# Table of work function and density of states near the Fermi level for films that contain tantalum

The following table gives work function and density of states near the Fermi level for 6 films that contain tantalum. Each value is a calculated one. The method is PBEsol, and the program is CP2K. All structures were first relaxed with r2SCAN. The calculations here used those structures.

| crystal | crystal structure | film | work function (eV) | DOS within 0.2 eV of the Fermi level (states/eV per atom) |
|---|---|---|---|---|
| TaMoC2(11-20) | P-6m2 | 8.9 Å | 4.1 | 0.5 |
| Ta2WMo2(010) | Fmmm | 4.6 Å | 4.8 | 1.2 |
| TaWMo3(010) | Cm | 8.9 Å | 4.5 | 0.8 |
| Ta2AlC(10-10) | P6_3/mmc | 13.3 Å | 4.3 | 0.5 |
| TiTaC2(110) | P4/mmm | 6.6 Å | 3.9 | 0.3 |
| Ta5NbC3N3(010) | Amm2 | 9.1 Å | 4.5 | 0.4 |

The density of states near the Fermi level and the work function tend to rise together. A higher density of states near the Fermi level usually goes with a larger work function. TaMoC2(11-20) and Ta5NbC3N3(010) go against this trend. TaMoC2(11-20) has the higher density of states near the Fermi level of the two, 0.5 states/eV per atom against 0.4 states/eV per atom. Yet its work function is smaller: 4.1 eV against 4.5 eV. A mean density of states near the Fermi level of 0.8 states/eV per atom holds for the 3 crystals that contain molybdenum. The other crystals have a mean density of states near the Fermi level of 0.4 states/eV per atom. The density of states near the Fermi level ranges from 0.3 states/eV per atom for TiTaC2(110) to 1.2 states/eV per atom for Ta2WMo2(010).